The table below lists the mean nearest-neighbour distance, minimum optical phonon frequency and formation energy of 20 crystals of space group I-4m2. All values were calculated with PBE in the unnamed code.

\begin{tabular}{lrrr}
\hline
crystal & mean nearest-neighbour distance (Å) & min. optical phonon at Γ (cm⁻¹) & formation energy (eV/atom) \\
\hline
HfSi2GeO8 & 1.7103 & -83.1 & -2.426 \\
LuNbSiGeO8 & 1.7762 & 111.7 & -2.569 \\
CsGaF4 & 2.0234 & -28.5 & -2.687 \\
Y2ScInN4 & 2.3307 & -60.4 & -1.184 \\
Si9Ge & 2.3752 & 93.5 & 0.007 \\
BeCd2Se2S & 2.4323 & 47.3 & -0.634 \\
Al3As2P & 2.4384 & 92.6 & -0.532 \\
LuMnCoSi2 & 2.4423 & 121.1 & -0.669 \\
AlGa4As5 & 2.4850 & 58.4 & -0.377 \\
GaIn4As2P3 & 2.5621 & 47.9 & -0.256 \\
Ga3BiAs2 & 2.5621 & 40.6 & -0.176 \\
GaIn4As5 & 2.6295 & 42.3 & -0.248 \\
Ga5BiSb4 & 2.7049 & 34.6 & -0.124 \\
LaSiGe & 2.7141 & 86.6 & -0.664 \\
GaIn4Sb3As2 & 2.7381 & 33.2 & -0.146 \\
GaIn5Pt3 & 2.7561 & 46.1 & -0.469 \\
GePb2 & 2.8478 & 13.3 & 0.267 \\
GeBiSbSe4 & 2.8641 & -134.6 & -0.191 \\
In5BiSb4 & 2.8860 & 26.1 & -0.094 \\
Tl5BiSb4 & 2.9544 & 13.5 & 0.150 \\
\hline
\end{tabular}

There is a tendency here: a higher formation energy usually goes along with a larger mean nearest-neighbour distance. Here is one case that does not fit: the formation energy is 0.007 eV/atom for Si9Ge and −0.664 eV/atom for LaSiGe, while the mean nearest-neighbour distance is 2.3752 Å for Si9Ge and 2.7141 Å for LaSiGe, so Si9Ge has the smaller mean nearest-neighbour distance of the two. We find the same kind of exception for Ga3BiAs2 and GaIn5Pt3. With −0.176 eV/atom, Ga3BiAs2 has the higher formation energy, while GaIn5Pt3 has −0.469 eV/atom. The mean nearest-neighbour distance of Ga3BiAs2, however, is smaller: 2.5621 Å against 2.7561 Å for GaIn5Pt3. If you take only the 5 crystals that contain silicon, their formation energy averages −1.264 eV/atom, compared with −0.447 eV/atom for the rest. For Ga5BiSb4 −0.124 eV/atom, In5BiSb4 −0.094 eV/atom, Tl5BiSb4 0.150 eV/atom, where one element moves down its group and the rest stays the same, the formation energy grows from each crystal to the next. When reading the phonon frequencies, keep one rule in mind. Negative values are really imaginary frequencies, and their presence shows that the structure is not stable in this form.